We computed transverse speed of sound and shear modulus with r2SCAN in the unnamed plane-wave code for 12 crystals of space group P3m1, and the table gives the results.

```
crystal,transverse speed of sound (km/s),shear modulus (GPa)
HfWSi,1.66,33.6
HfMoSi,2.11,42.2
ScAgS2,2.19,20.7
SiSn7,2.25,27.1
TiAl2Pt,2.71,58.0
AlNiCu,2.96,59.9
TiAlCu,3.17,52.4
ZrCuN2,3.29,68.7
Ta2VMoC2,3.41,134.4
TaNbMoP3,4.00,133.1
TiNbCN,5.06,163.3
SiC7,10.20,355.7
```

There is a clear tendency in the table for a higher shear modulus to come with a higher transverse speed of sound. The tendency does not hold for HfWSi compared with ScAgS2. Although the shear modulus of HfWSi is higher, at 33.6 GPa against 20.7 GPa, its transverse speed of sound of 1.66 km/s is lower than the 2.19 km/s of ScAgS2. The 3 crystals that contain carbon have a mean transverse speed of sound of 6.22 km/s, and the others one of 2.70 km/s. The highest transverse speed of sound in the table belongs to SiC7 (10.20 km/s), the lowest to HfWSi (1.66 km/s).